Crystals of three elements compared by effective electron mass and volume per atom

The table lists the effective electron mass and volume per atom of 7 crystals of three elements, calculated with LDA+U in Quantum ESPRESSO 7.5.

\begin{tabular}{lrr}
\hline
crystal & electron mass (mₑ) & volume per atom (Å³) \\
\hline
TiSiO4 (I4\_1md) & 2.09 & 8.9 \\
MgZnTe2 (P6\_3mc) & 0.11 & 29.7 \\
MgZn3Se4 (P3m1) & 0.11 & 22.6 \\
Mg2SiO4 (spinel) & 0.41 & 9.1 \\
MgZnSe2 (P6\_3mc) & 0.13 & 23.5 \\
MgZn3S4 (P3m1) & 0.18 & 19.5 \\
Zn2SiO4 (spinel) & 0.33 & 9.4 \\
\hline
\end{tabular}

In most pairs of crystals, the one with the larger volume per atom has the smaller effective electron mass. Compare MgZnSe2 with MgZn3Se4: MgZnSe2 has the larger volume per atom (23.5 Å³ versus 22.6 Å³) but the larger effective electron mass (0.13 mₑ versus 0.11 mₑ). Averaged over the 3 crystals that contain oxygen, the volume per atom is 9.1 Å³. The remaining crystals average 23.8 Å³. Of all entries, MgZnTe2 reaches the largest volume per atom (29.7 Å³), while TiSiO4 stays at the smallest (8.9 Å³).